Electron mean free path at 300 K and Poisson's ratio across a set of crystals that contain copper

Below are electron mean free path at 300 K and Poisson's ratio for 10 crystals that contain copper. Every value is a calculated result. The calculations used r2SCAN and were run in the unnamed code.

\begin{tabular}{lrr}
\hline
crystal & electron mean free path at 300 K (nm) & Poisson's ratio \\
\hline
Al2CoCu (Heusler) & 10.88 & 0.3026 \\
TiAlCuW (F-43m) & 3.69 & 0.3548 \\
CuPd (CsCl type) & 34.94 & 0.3668 \\
TiAlCu2 (P4mm) & 6.11 & 0.3409 \\
CuIr3 (P-6m2) & 3.85 & 0.3139 \\
TaAlNiCu (P4mm) & 5.56 & 0.3300 \\
Li3Cu (Cu3Au type) & 7.94 & 0.3111 \\
CuAgSn (half-Heusler) & 14.43 & 0.3775 \\
CuIr (P4/mmm) & 3.37 & 0.3623 \\
YInCu2 (Heusler) & 9.15 & 0.3069 \\
\hline
\end{tabular}

No clear tendency links the electron mean free path at 300 K to the Poisson's ratio in these data. The highest Poisson's ratio in the table is that of CuAgSn, 0.3775. The lowest is that of Al2CoCu, 0.3026.